### Calculated mean nearest-neighbour distance and work function for films with (311) faces

What follows are calculated mean nearest-neighbour distance and work function for 10 films with (311) faces. I did the calculations in the unnamed plane-wave code at the PBEsol level.

```json
[
  {"crystal": "Mg2Ge(311)", "crystal structure": "antifluorite", "film": "9.6 Å", "mean nearest-neighbour distance (Å)": 2.65, "work function (eV)": 4.039},
  {"crystal": "Al3NiPt2(311)", "crystal structure": "–", "film": "7 Å, Ni at the surface", "mean nearest-neighbour distance (Å)": 2.45, "work function (eV)": 4.295},
  {"crystal": "Al2Pt(311)", "crystal structure": "–", "film": "7 Å, Al at the surface", "mean nearest-neighbour distance (Å)": 2.47, "work function (eV)": 4.532},
  {"crystal": "AlNi3(311)", "crystal structure": "Cu3Au type", "film": "5.3 Å", "mean nearest-neighbour distance (Å)": 2.40, "work function (eV)": 4.586},
  {"crystal": "Cu(311)", "crystal structure": "fcc", "film": "7.5 Å", "mean nearest-neighbour distance (Å)": 2.45, "work function (eV)": 4.637},
  {"crystal": "FeNi3(311)", "crystal structure": "Cu3Au type", "film": "6.3 Å", "mean nearest-neighbour distance (Å)": 2.38, "work function (eV)": 4.696},
  {"crystal": "Pd3Sn(311)", "crystal structure": "Cu3Au type", "film": "4.8 Å", "mean nearest-neighbour distance (Å)": 2.64, "work function (eV)": 4.726},
  {"crystal": "Co3Rh(311)", "crystal structure": "Cu3Au type", "film": "4.3 Å", "mean nearest-neighbour distance (Å)": 2.36, "work function (eV)": 4.788},
  {"crystal": "Rh(311)", "crystal structure": "fcc", "film": "9.1 Å", "mean nearest-neighbour distance (Å)": 2.60, "work function (eV)": 4.942},
  {"crystal": "CuAu3(311)", "crystal structure": "Cu3Au type", "film": "3.6 Å", "mean nearest-neighbour distance (Å)": 2.64, "work function (eV)": 4.970}
]
```

Mean nearest-neighbour distance and work function don't seem to be connected here in any obvious way. The work function of Mg2Ge(311) is 4.039 eV and that of CuAu3(311) is 4.970 eV, even though their mean nearest-neighbour distances are nearly equal (2.65 Å and 2.64 Å). I get the largest mean nearest-neighbour distance for Mg2Ge(311) (2.65 Å) and the smallest mean nearest-neighbour distance for Co3Rh(311) (2.36 Å).